Below are 12 crystals of space group P-6m2 with their mean nearest-neighbour distance and formation energy. Every value comes from a SevenNet-l3i5 calculation in SevenNet.

```
crystal    mean nearest-neighbour distance (Å)  formation energy (eV/atom)
Al2InCuO4                                 1.97                       -2.08
TiCrN2                                    2.01                       -0.96
Sc2GaInO6                                 2.05                       -2.53
CrMo3C2N2                                 2.15                       -0.22
Mo2GeC                                    2.32                       -0.10
KAgMo2C2                                  2.34                        0.46
HfNbAlC                                   2.40                       -0.63
TiCo4Mo                                   2.46                       -0.22
NbMoAs2                                   2.63                       -0.17
Al2SbAs                                   2.72                       -0.12
GaRu6Sn                                   2.73                        0.10
Mg14ZnSb                                  3.11                       -0.03
```

The largest mean nearest-neighbour distance belongs to Mg14ZnSb (3.11 Å), the smallest mean nearest-neighbour distance to Al2InCuO4 (1.97 Å). The formation energy and the mean nearest-neighbour distance tend to rise together: a higher formation energy usually comes with a larger mean nearest-neighbour distance. Compare KAgMo2C2 with Al2SbAs: a higher formation energy for KAgMo2C2 (0.46 eV/atom against -0.12 eV/atom) comes with a smaller mean nearest-neighbour distance (2.34 Å against 2.72 Å).